For 8 crystals of space group I2_12_12_1, lattice parameter b and bulk modulus were calculated with PBE using VASP. The results are given below.

```
crystal   b (Å)  bulk modulus (GPa)
SiTeS     6.447                  18
AlCuAsBr  6.108                  27
AlAgSeS   5.962                  57
SiSeS     5.934                  22
GaInAsP   5.857                  60
AlGaSbP   5.850                  60
AlGaAsP   5.619                  72
GaInAsN   5.426                  82
```

The bulk modulus ranges from 18 GPa for SiTeS to 82 GPa for GaInAsN. Crystals with a larger lattice parameter b tend to have a lower bulk modulus. AlCuAsBr and SiSeS do not follow this tendency. AlCuAsBr has the larger lattice parameter b (6.108 Å against 5.934 Å), but its bulk modulus is higher (27 GPa against 22 GPa).